# Calculated formation energy and density for a set of crystals that contain thallium

The formation energy and density of 9 crystals that contain thallium were determined by PET-OMAD-S calculations in UPET and are presented below.

| crystal | structure | formation energy (eV/atom) | density (g/cm³) |
|---|---|---|---|
| Tl3Ge | P6_3/mmc | 0.1563 | 10.919 |
| TlAgSe2 | I-42d | -0.1475 | 6.878 |
| TlCu4Se3 | P4/mmm | -0.1606 | 7.782 |
| TlCuSe2 | I-42d | -0.2055 | 7.047 |
| InTlTeS4 | I-4 | -0.2244 | 5.242 |
| La3Mg3Ga2Tl | P-6 | -0.4525 | 6.041 |
| Tl2BrCl | Imma | -0.9162 | 6.504 |
| Cs2Tl2BrCl5 | I4mm | -1.3316 | 4.484 |
| Rb2ScTlCl6 | Fm-3m | -1.8700 | 3.260 |

Of all entries, Tl3Ge shows the highest formation energy, 0.1563 eV/atom, whereas the formation energy of Rb2ScTlCl6, -1.8700 eV/atom, is the lowest. In general, the formation energy is higher where the density is higher, although the relation is not strict. This tendency is not without exceptions. Although Tl2BrCl has the higher density (6.504 g/cm³ against 5.242 g/cm³ for InTlTeS4), its formation energy of -0.9162 eV/atom is lower than that of InTlTeS4, -0.2244 eV/atom. The 3 crystals that contain chlorine have a mean formation energy of -1.3726 eV/atom, compared with -0.1724 eV/atom for the remaining entries.